## Calculated gap between filled and empty levels, defect formation energy, maximum shift of a host atom and outward shift of the neighbours for sulfur vacancies in crystals that contain sulfur

Below are 7 sulfur vacancies in crystals that contain sulfur. For each, the table gives gap between filled and empty levels, defect formation energy, maximum shift of a host atom and outward shift of the neighbours, calculated with r2SCAN+rVV10 in the unnamed code.

| crystal | crystal structure | defect | gap between filled and empty levels (eV) | defect formation energy (eV) | max. shift of a host atom (Å) | mean outward shift of neighbours (Å) |
|---|---|---|---|---|---|---|
| PbS | rock salt | S vacancy, cell of 31 atoms | 0.00 | 2.6 | 0.072 | -0.07 |
| Pb7TeSeS5 | R3m | S vacancy (site 3 of 5), cell of 41 atoms | 0.48 | 2.6 | 0.134 | -0.09 |
| Cd4PbS5 | C2/m | S vacancy (next to 4 Cd and 2 Pb), cell of 29 atoms | 0.41 | 3.1 | 0.326 | -0.08 |
| Mo2TeS3 | P3m1 | S vacancy (site 1 of 3), cell of 23 atoms | 0.00 | 3.5 | 0.039 | -0.03 |
| W2Se3S | P3m1 | S vacancy, cell of 23 atoms | 0.50 | 3.9 | 0.049 | -0.04 |
| Zn2SeS | P3m1 | S vacancy (site 1 of 2), cell of 31 atoms | 1.86 | 4.3 | 0.706 | -0.11 |
| Y2CS | R-3m | S vacancy, cell of 27 atoms | 0.02 | 5.2 | 0.029 | 0.02 |

Of all the crystals here, the S vacancy in Zn2SeS has the largest maximum shift of a host atom. Its value is 0.706 Å. The smallest maximum shift of a host atom is that of the S vacancy in Y2CS, 0.029 Å. Look at outward shift of the neighbours and maximum shift of a host atom side by side. A larger outward shift of the neighbours usually comes with a smaller maximum shift of a host atom. One exception is the S vacancy in Cd4PbS5 compared with the S vacancy in Pb7TeSeS5. The outward shift of the neighbours of the S vacancy in Cd4PbS5 is larger (-0.08 Å against -0.09 Å). Its maximum shift of a host atom, 0.326 Å, is still larger than the 0.134 Å of the S vacancy in Pb7TeSeS5.

The defects are neutral. Their energies are for atoms exchanged with the pure elements.